Table of densities for crystals of space group Fm-3m

We calculated the densities of 19 crystals of space group Fm-3m with PBEsol in the unnamed plane-wave code. The table collects the results. Mean atomic masses are obtained from the formulas alone and are not results of the calculations.

| crystal | density (g/cm³) | mean atomic mass (u) |
|---|---|---|
| Mg | 1.47 | 24.3 |
| K2SnCl6 | 2.75 | 45.5 |
| TiSi3 | 3.75 | 33.0 |
| Rb2KGaF6 | 3.85 | 39.4 |
| CsRb2MoF6 | 3.93 | 51.4 |
| HfMnF6 | 4.13 | 43.4 |
| Al2Cu | 4.16 | 39.2 |
| BeBr2 | 4.29 | 56.3 |
| Ti3Al | 4.38 | 42.6 |
| Sc7VN8 | 4.64 | 29.9 |
| ZrTi7C8 | 5.28 | 32.6 |
| Rb2TlRhF6 | 5.30 | 59.2 |
| RbTlF3 | 5.46 | 69.4 |
| GaSb3 | 7.45 | 108.8 |
| Zn6Mo | 7.45 | 69.7 |
| MnGa3 | 7.74 | 66.0 |
| YbH3 | 9.35 | 44.0 |
| Sn2Pt | 10.68 | 144.2 |
| Ga2Pt | 10.71 | 111.5 |

The density is highest for Ga2Pt (10.71 g/cm³) and lowest for Mg (1.47 g/cm³). In general, the mean atomic mass is higher for crystals whose density is higher. Against this tendency, Sc7VN8 has a higher density than K2SnCl6 (4.64 g/cm³ and 2.75 g/cm³) and still a lower mean atomic mass (29.9 u and 45.5 u). K2SnCl6 has the heavier atoms but also the larger volume per atom, 27.4 Å³ compared with 10.7 Å³ for Sc7VN8. This is why it is less dense than Sc7VN8. The 4 crystals that contain gallium have a mean density of 7.44 g/cm³, the others one of 5.13 g/cm³.

Calculations of this kind do not establish that each of these crystals can be prepared, and some are purely hypothetical.